**A comparison of crystals of space group P2_1 by volume per atom, Debye temperature and minimum optical phonon frequency**

The table below lists the volume per atom, Debye temperature and minimum optical phonon frequency of 13 crystals of space group P2_1, all of which I calculated with MACE-MPA-0 in MACE 0.3.16.

```
crystal	volume per atom (Å³)	elastic Debye temperature (K)	min. optical phonon at Γ (cm⁻¹)
Fe2SiGe	11.720	538	137
FePdSi2	12.212	478	91
LuNbO4	12.005	470	109
Ni4Si3Ge	12.478	469	98
IrRuSi2	13.081	454	70
CoNiSiGe	11.740	449	129
GaRu2P	13.752	398	112
Ni2SiGe	12.100	357	113
HfSiN2O	15.600	327	97
Fe2BSb	13.904	299	75
SiGeS4	25.069	267	50
Ge4SnPb	27.931	217	47
Pd2TeSe3	21.612	207	54
```

As far as I can see, the volume per atom tends to be smaller where the Debye temperature is higher, with some exceptions. An example that breaks the pattern is FePdSi2 compared with CoNiSiGe. Its Debye temperature (478 K) is higher than that of CoNiSiGe (449 K), and still its volume per atom (12.212 Å³) is larger than the 11.740 Å³ of CoNiSiGe.